### Crystals of space group P3m1 that contain arsenic: density and lattice parameter a

This page collects the calculated density and lattice parameter a of 10 crystals of space group P3m1 that contain arsenic, obtained with SCAN in VASP. Mean atomic mass is fixed by the formula and is not a result of the calculations. Calculations of this kind do not show whether all of these crystals can be made, and some exist only on paper.

\begin{tabular}{lrrr}
\hline
crystal & density (g/cm³) & a (Å) & mean atomic mass (u) \\
\hline
MgSiAs2 & 3.52 & 4.0226 & 50.56 \\
Al3SbAsP & 3.56 & 4.0745 & 51.43 \\
MgGeAs2 & 4.08 & 4.1190 & 61.69 \\
AlGaInAs3 & 4.92 & 4.1097 & 72.72 \\
AlInAs2 & 4.77 & 4.1410 & 72.91 \\
MgSnAs2 & 4.39 & 4.2772 & 73.21 \\
AlGaSbAs & 4.67 & 4.1793 & 73.35 \\
AlInSbAs & 4.90 & 4.3200 & 84.62 \\
MgPbAs2 & 5.48 & 4.3537 & 95.34 \\
In2SbAs & 5.62 & 4.4557 & 106.58 \\
\hline
\end{tabular}

- The largest lattice parameter a belongs to In2SbAs at 4.4557 Å, the smallest lattice parameter a to MgSiAs2 at 4.0226 Å.
- A higher mean atomic mass tends to go with a larger lattice parameter a.
- AlGaInAs3 goes against this: its mean atomic mass is higher than that of MgGeAs2 (72.72 u against 61.69 u), yet its lattice parameter a is smaller (4.1097 Å against 4.1190 Å).
- Down the group, the lattice parameter a rises step by step: MgSiAs2 4.0226 Å, MgGeAs2 4.1190 Å, MgSnAs2 4.2772 Å, MgPbAs2 4.3537 Å.